**The band gaps of crystals that contain zinc**

With HSEsol in VASP, the band gaps were calculated for 11 crystals that contain zinc, and the table collects the results. All structures used here had previously been relaxed with PBE. No calculation is needed for the mean atomic mass, which follows from the formula.

| crystal | band gap (eV) | mean atomic mass (u) |
|---|---|---|
| ZnCo3F8 (P2/m) | 4.4 | 32.85 |
| ZnPtF6 (R-3) | 4.1 | 46.81 |
| MgSc4ZnN4F4 (F-43m) | 2.9 | 28.68 |
| MgZn3O4 (Pmn2_1) | 2.7 | 35.56 |
| Mg2ZnCd3O6 (C2/m) | 2.0 | 45.60 |
| ZnSnP2 (I-42d) | 1.4 | 61.51 |
| ZnCdO2 (P3m1) | 1.3 | 52.45 |
| Zn3Cd4Te6Se (R3m) | 1.2 | 106.45 |
| ZnCd3O4 (P-43m) | 1.1 | 58.33 |
| ZnCr2Se4 (spinel) | 1.1 | 69.32 |
| Ca3Zn6BiAs3P2 (P31m) | 1.0 | 67.21 |

The mean atomic mass and the band gap tend to move in opposite directions across the table. An exception is ZnPtF6: its mean atomic mass is higher than that of MgZn3O4 (46.81 u against 35.56 u), yet its band gap is larger (4.1 eV against 2.7 eV).

Zn3Cd4Te6Se likewise departs from the trend. With a higher mean atomic mass than Ca3Zn6BiAs3P2 (106.45 u against 67.21 u), it has a band gap that is larger, 1.2 eV against 1.0 eV. No crystal in the table exceeds the band gap of ZnCo3F8 (4.4 eV), and none falls below that of Ca3Zn6BiAs3P2 (1.0 eV). For the 3 crystals that contain fluorine, the band gap averages 3.8 eV. The remaining crystals average 1.5 eV.